PySCF 2.15.1 calculations with LDA gave the band gaps of the 16 crystals that contain selenium set out in the table. Before these calculations, all structures were relaxed with r2SCAN+rVV10. The column of mean atomic mass comes from the chemical formula, not from the calculations.

| crystal | structure | mean atomic mass (u) | band gap (eV) |
|---|---|---|---|
| MoSnSe4 | P2/m | 88.4 | 0.00 |
| Ge4TeSe3 | Pm | 81.9 | 0.61 |
| SnSe | P4/nmm | 98.8 | 0.00 |
| GeBi3SbSe7 | P3m1 | 114.5 | 0.22 |
| TaWMo2Se8 | P-6m2 | 99.0 | 0.00 |
| Mo2Te2SeS | P3m1 | 93.0 | 0.19 |
| HfNbW2Se8 | Pmm2 | 105.9 | 0.00 |
| NbW2MoSe8 | Pmm2 | 99.0 | 0.00 |
| Mo2Te3Se | P3m1 | 108.9 | 0.59 |
| Ge4Se3S | Pm | 69.9 | 0.86 |
| W2Te3Se | P3m1 | 138.2 | 0.71 |
| ReMo3Te4Se4 | Pm | 108.4 | 0.00 |
| WTeSe | Pm | 130.1 | 0.76 |
| GeSnSeS | P2_1/m | 75.6 | 0.74 |
| GeSnSe4 | P-3m1 | 84.5 | 0.00 |
| Ge4Te3Se | Pmc2_1 | 94.0 | 0.33 |

In this table there is no clear relation between mean atomic mass and band gap. Although the mean atomic mass of Mo2Te3Se (108.9 u) is close to that of ReMo3Te4Se4 (108.4 u), the band gap is quite different, 0.59 eV for Mo2Te3Se and 0.00 eV for ReMo3Te4Se4.